## Crystals of space group I4/m: computed density, lattice parameter a, elastic constant C33 and elastic constant C12

For 6 crystals of space group I4/m we compute the density, lattice parameter a, elastic constant C33 and elastic constant C12 with PBEsol in Quantum ESPRESSO. The table gives the values.

| crystal | density (g/cm³) | a (Å) | C33 (GPa) | C12 (GPa) |
|---|---|---|---|---|
| Mg4Sc | 2.090 | 6.93 | 75.2 | 28.39 |
| YSc4N5 | 4.768 | 7.19 | 396.1 | 99.39 |
| Sc4InN5 | 5.303 | 7.13 | 378.0 | 113.02 |
| B2Te5 | 6.156 | 7.64 | 114.2 | -4.93 |
| In2Te5 | 6.231 | 7.97 | 54.3 | 4.29 |
| Tl2Te5 | 7.436 | 7.95 | 44.5 | 6.07 |

- The lattice parameter a and the elastic constant C12 tend to run in opposite directions: where the lattice parameter a is larger, the elastic constant C12 is usually lower.
- A comparison of YSc4N5 and Mg4Sc runs against this tendency. YSc4N5 has the larger lattice parameter a of the two (7.19 Å against 6.93 Å), while its elastic constant C12 (99.39 GPa) is higher than that of Mg4Sc (28.39 GPa).
- Averaging over the 3 crystals that contain tellurium, we obtain an elastic constant C12 of 1.81 GPa. The remaining crystals average 80.27 GPa.